The following band gaps of 10 crystals of space group F-43m that contain tin come from calculations I ran in GPAW with PBE. Structural relaxation was done separately, with PBEsol, before these runs. The mean atomic mass column comes from the formula alone, not from the calculations.

| crystal | band gap (eV) | mean atomic mass (u) |
|---|---|---|
| BaSrHfSnO6 | 4.177 | 61.8 |
| CoCuAgSn | 0.000 | 87.3 |
| Ag2AuSn | 0.000 | 132.9 |
| BaSrZrSnO6 | 4.399 | 53.1 |
| SnSiO4 | 2.925 | 35.1 |
| KLaSnBiO6 | 0.000 | 60.2 |
| NiAg2Sn | 0.000 | 98.3 |
| AgAu2Sn | 0.000 | 155.1 |
| HfTiSnPbO6 | 2.096 | 64.8 |
| SrHfTiSnO6 | 2.369 | 52.9 |

Although the mean atomic mass of BaSrZrSnO6 (53.1 u) is close to that of SrHfTiSnO6 (52.9 u), their values of band gap, 4.399 eV and 2.369 eV, are well separated. I see a general tendency for the band gap to decrease as the mean atomic mass increases. The tendency does not hold for BaSrHfSnO6 and SrHfTiSnO6. Although BaSrHfSnO6 has the higher mean atomic mass, 61.8 u compared with 52.9 u, its band gap of 4.177 eV is larger than the 2.369 eV of SrHfTiSnO6. Taking only the 3 crystals that contain strontium, the mean band gap is 3.648 eV, compared with 0.717 eV for all other entries.